**Computed lattice parameter a and shear modulus of selected crystals of space group Fmm2 that contain phosphorus**

The table below lists the lattice parameter a and shear modulus of 7 crystals of space group Fmm2 that contain phosphorus. All values were calculated with PBE in the unnamed code.

| crystal | a (Å) | shear modulus (GPa) |
|---|---|---|
| Al2Ga2AsP3 | 7.87 | 46.62 |
| Al2Ga2As3P | 8.03 | 42.30 |
| Ga3InAs2P2 | 8.10 | 39.99 |
| GaIn3As2P2 | 8.41 | 30.98 |
| Na3PSe2S2 | 9.75 | 10.65 |
| Li3PSe2S2 | 8.99 | 7.55 |
| K3PSe2S2 | 10.20 | 7.35 |

In most cases, a larger lattice parameter a goes together with a lower shear modulus. Na3PSe2S2 is an exception to this trend: its lattice parameter a is larger than that of Li3PSe2S2 (9.75 Å against 8.99 Å), yet its shear modulus is higher (10.65 GPa against 7.55 GPa). Consider Li3PSe2S2 8.99 Å, Na3PSe2S2 9.75 Å, K3PSe2S2 10.20 Å. Here one element is exchanged for the one below it in the same group, and each exchange raises the lattice parameter a.